A table of crystals that contain aluminium: elastic constant C33 and estimated Vickers hardness

The table brings together 15 crystals that contain aluminium and their elastic constant C33 and estimated Vickers hardness, every figure the result of a calculation with MACE-MPA-0, run in MACE.

```
crystal             C33 (GPa)  estimated Vickers hardness (GPa)
AlGa5N6 (R3)            351.5                              15.5
Al3GaInN5 (R3m)         385.8                              13.8
AlP (wurtzite)          180.6                               6.5
Al4B4As3P5 (P3m1)       235.5                               6.0
Al4As3P (I-42m)         121.8                               5.8
Al8P7N (R3m)            189.9                               5.4
AlAs (wurtzite)         161.3                               5.2
AlIn2P2N (P3m1)         145.5                               5.1
Al4In3As3P4 (R3m)       137.8                               4.8
Al2Ga3As3N2 (R3m)       187.8                               4.7
Al3InAs2N2 (P3m1)       165.5                               4.4
Al2SbAs (P3m1)          121.1                               4.2
Al2Ga4As5N (P3m1)       134.2                               4.1
Al6InSb5P2 (R3m)        107.3                               3.7
AlGaIn2Sb4 (P-4m2)       62.7                               3.1
```

Where the estimated Vickers hardness is higher, the elastic constant C33 is usually higher as well. The comparison of Al4As3P with Al2Ga3As3N2 goes against the trend. With 5.8 GPa to 4.7 GPa, Al4As3P has the higher estimated Vickers hardness, but with 121.8 GPa to 187.8 GPa, its elastic constant C33 is the lower of the two. Calculations of this type do not settle whether every crystal listed here can be made, and some of them are purely hypothetical.